Calculated band gap and effective electron mass for crystals that contain oxygen

The table below covers 15 crystals that contain oxygen. The band gap and effective electron mass in it were calculated with TASK, using GPAW. Just so it's clear, the relaxation of the structures was done earlier, with r2SCAN. Keep in mind that the mean atomic mass comes from the formula, not from the calculations.

```
crystal               structure  band gap (eV)  electron mass (mₑ)  mean atomic mass (u)
SrCaSn2O6                  Imm2           3.57               0.381                 46.11
Ba2MgWO6                  Fm-3m           3.75               1.261                 57.88
Ba2ZrTiO6                 Fm-3m           3.25               0.725                 50.97
MgSiO3                       Cm           3.40               0.522                 20.08
SiO2                     P6_422           8.70               0.544                 20.03
SiO2                     P6_222           8.70               0.543                 20.03
BaSrTaAlO6                F-43m           4.67               0.937                 52.89
Ba3MgO4                   Pm-3m           2.78               0.370                 62.54
BaMg3O4                   Pm-3m           2.38               0.348                 34.28
HfSi2PbO8                  Imm2           2.49               0.350                 47.49
MgCdO2                     Pmmn           2.48               0.315                 42.18
TiSiO4                    F-43m           5.07               4.550                 23.32
ZrSi2Ge4SnO16                Cm           3.65               0.393                 33.86
ZrSiO4                   P2_1/c           3.77               1.057                 30.55
SrHfO3         cubic perovskite           5.19               0.503                 62.82
```

- So band gap and effective electron mass tend to rise together, and a larger band gap generally means a larger effective electron mass.
- Not every crystal fits, though. SiO2 (P6_222) has a band gap of 8.70 eV against 3.75 eV for Ba2MgWO6, but its effective electron mass, at 0.543 mₑ, is smaller than the 1.261 mₑ of Ba2MgWO6.
- For effective electron mass, the two ends are TiSiO4 at 4.550 mₑ and MgCdO2 at 0.315 mₑ.

Whether all of these crystals can be made is a separate question that calculations of this kind do not answer, since some exist only on paper.